Calculation setup: PW91, code VASP. The table gives Fermi velocity and density of states near the Fermi level for 11 crystals that contain carbon. The structures had been relaxed with PBE beforehand. Unlike the other columns, mean atomic mass follows from the formula and was not calculated.

| crystal | structure | mean Fermi velocity (×10⁵ m/s) | mean atomic mass (u) | DOS within 0.2 eV of the Fermi level (states/eV per atom) |
|---|---|---|---|---|
| Ti2C | R-3m | 2.8 | 35.9 | 0.6 |
| ZrNbCN | Pmm2 | 3.0 | 52.5 | 0.8 |
| NbSiC2 | R3m | 3.3 | 36.3 | 0.5 |
| TaNbCN | Pmm2 | 3.7 | 75.0 | 0.6 |
| TaNbC2 | P-6m2 | 4.4 | 74.5 | 0.4 |
| Si2GeC | P3m1 | 4.9 | 35.2 | 0.2 |
| TiMoC2 | R-3m | 5.1 | 42.0 | 0.3 |
| TiNbCN | R3m | 6.1 | 41.7 | 0.4 |
| TaNbC2 | R-3m | 7.3 | 74.5 | 0.3 |
| ZrTaC2 | P4/mmm | 7.3 | 74.0 | 0.3 |
| NbC | rock salt | 8.0 | 52.5 | 0.4 |

Sorting by Fermi velocity roughly reverses the order by density of states near the Fermi level, with a higher Fermi velocity usually meaning a lower density of states near the Fermi level. The tendency breaks for NbC and Si2GeC. Although the Fermi velocity of NbC (8.0 ×10⁵ m/s) is higher than that of Si2GeC (4.9 ×10⁵ m/s), the density of states near the Fermi level of NbC (0.4 states/eV per atom) is higher than that of Si2GeC (0.2 states/eV per atom). The Fermi velocity of NbC is the highest in the set (8.0 ×10⁵ m/s), and that of Ti2C is the lowest (2.8 ×10⁵ m/s).